### Tabulated bulk modulus, Young's modulus and Poisson's ratio of crystals of 5 elements

The table below lists the bulk modulus, Young's modulus and Poisson's ratio of 10 crystals of 5 elements, calculated with MACE-MPA-0+D3(BJ) in MACE.

| crystal | structure | bulk modulus (GPa) | Young's modulus (GPa) | Poisson's ratio |
|---|---|---|---|---|
| MgZnSiGeO6 | Cc | 68.8 | 109 | 0.24 |
| Cd5Hg3Te6SeS | P1 | 41.1 | 33 | 0.36 |
| HfIn4Si2GeO14 | Cm | 111.9 | 120 | 0.32 |
| Mg3ZnSi2Sn2O12 | R3 | 162.0 | 198 | 0.30 |
| Mg3ZnSiGeO8 | P3m1 | 114.3 | 116 | 0.33 |
| Al2Ga5InSb2P6 | Pm | 71.8 | 75 | 0.33 |
| YAl2Ga4InN8 | Cm | 160.0 | 186 | 0.31 |
| Al2Ga9InSe3S9 | P31m | 36.9 | 56 | 0.25 |
| Bi4Sb4Te5SeS6 | Pm | 35.5 | 44 | 0.29 |
| Cu2Bi2SeSO2 | P4mm | 91.9 | 91 | 0.33 |

A crystal with a higher bulk modulus usually also has a higher Young's modulus, with some exceptions. One counterexample is Cd5Hg3Te6SeS, whose bulk modulus of 41.1 GPa is higher than that of Al2Ga9InSe3S9 (36.9 GPa). Its Young's modulus of 33 GPa is nevertheless lower than the 56 GPa found for Al2Ga9InSe3S9. Averaged over the 4 crystals that contain selenium, the Young's modulus is 56 GPa. For the remaining crystals the mean is 134 GPa. Not all of these crystals are necessarily accessible in practice. The calculations do not address this, and some exist only on paper.